# Poisson's ratio, density, heat capacity at 300 K and shear modulus of crystals of two elements: Calculated Values

The Poisson's ratio, density, heat capacity at 300 K and shear modulus of 9 crystals of two elements were computed in VASP at the PBEsol level and are listed here.

| crystal | Poisson's ratio | density (g/cm³) | isobaric heat capacity at 300 K (J/(K·mol of atoms)) | shear modulus (GPa) |
|---|---|---|---|---|
| Mg3Sb2 (C2/m) | 0.3153 | 4.1 | 24.2 | 19 |
| MgH2 (rutile) | 0.2405 | 1.5 | 12.0 | 33 |
| BaPt2 (cubic Laves) | 0.3254 | 14.3 | 25.3 | 49 |
| Ta3Au (Fm-3m) | 0.3766 | 17.7 | 25.2 | 58 |
| Si7C (Amm2) | 0.2472 | 2.5 | 19.4 | 62 |
| TiAl3 (Cu3Au type) | 0.2273 | 3.5 | 22.7 | 75 |
| V3Co (Pm-3n) | 0.2814 | 7.3 | 23.4 | 118 |
| ScN (rock salt) | 0.1914 | 4.4 | 19.1 | 166 |
| CrB (Cmcm) | 0.2055 | 6.4 | 17.3 | 235 |

Where the heat capacity at 300 K is higher, the Poisson's ratio is usually higher too. Compare ScN with MgH2: the heat capacity at 300 K is 19.1 J/(K·mol of atoms) against 12.0 J/(K·mol of atoms), while the Poisson's ratio is 0.1914 against 0.2405, so ScN has the lower Poisson's ratio despite the higher heat capacity at 300 K. Of all entries, BaPt2 reaches the highest heat capacity at 300 K (25.3 J/(K·mol of atoms)) and MgH2 the lowest (12.0 J/(K·mol of atoms)).